### Mean nearest-neighbour distance, band gap and electron affinity of films with (10-10) faces

I run PBEsol calculations in VASP for 21 films with (10-10) faces, and the table shows the resulting mean nearest-neighbour distance, band gap and electron affinity.

| crystal | crystal structure | film | mean nearest-neighbour distance (Å) | band gap (eV) | electron affinity (eV) |
|---|---|---|---|---|---|
| MgZnSe2(10-10) | P6_3mc | 10.6 Å | 2.430 | 1.436 | 4.65 |
| GaN(10-10) | wurtzite | 11.0 Å | 1.890 | 1.597 | 4.15 |
| Mg3Se2S(10-10) | P-3m1 | 9.8 Å | 2.500 | 0.577 | 3.71 |
| ZnSe(10-10) | wurtzite | 3.5 Å | 2.368 | 2.285 | 3.44 |
| LiSbTe2(10-10) | P-3m1 | 7.4 Å | 2.844 | 0.926 | 4.10 |
| Ga5InAs6(10-10) | P31m | 12.1 Å | 2.446 | 1.120 | 3.96 |
| MgTe(10-10) | P6_3mc | 3.9 Å | 2.713 | 2.815 | 3.03 |
| YF3(10-10) | P-3m1 | 6.8 Å | 2.196 | 7.147 | 1.77 |
| GaInS3(10-10) | R32 | 7.3 Å | 2.350 | 1.442 | 4.91 |
| Ga3Sb2As(10-10) | – | 11 Å, As at the surface | 2.536 | 0.546 | 4.24 |
| InSb(10-10) | wurtzite | 8.0 Å | 2.791 | 0.661 | 3.94 |
| CsCdBr3(10-10) | P6_3/mmc | 13.2 Å | 2.944 | 3.015 | 2.73 |
| ScGa2InO6(10-10) | P-3m1 | 11.5 Å | 1.962 | 1.866 | 4.56 |
| MgSe(10-10) | wurtzite | 11.0 Å | 2.516 | 2.589 | 3.67 |
| ZnTe(10-10) | wurtzite | 7.4 Å | 2.562 | 1.763 | 3.45 |
| GaIn3N4(10-10) | – | 12 Å, Ga at the surface | 2.036 | 0.349 | 5.13 |
| Ba3BrCl5(10-10) | – | 14 Å, Br at the surface | 3.068 | 4.366 | 2.55 |
| AlGa2N3(10-10) | – | 8 Å, Al at the surface | 1.851 | 1.804 | 3.68 |
| AlGaCu2O4(10-10) | P-3m1 | 12.6 Å | 1.865 | 0.970 | 4.06 |
| Cd2SeS(10-10) | P6_3mc | 11.0 Å | 2.507 | 0.867 | 4.74 |
| Sc2AlGa3N6(10-10) | P31m | 4.9 Å | 1.907 | 1.492 | 2.79 |

The electron affinity is largest for GaIn3N4(10-10), at 5.13 eV, and smallest for YF3(10-10), at 1.77 eV. As a rule, though not a strict one, a crystal with a larger electron affinity has a smaller band gap. Against this tendency, GaInS3(10-10) has a larger electron affinity than Mg3Se2S(10-10) (4.91 eV against 3.71 eV) and yet a larger band gap (1.442 eV against 0.577 eV). Averaged over the crystals that contain indium, 5 in all, the electron affinity is 4.50 eV. For the rest it is 3.55 eV.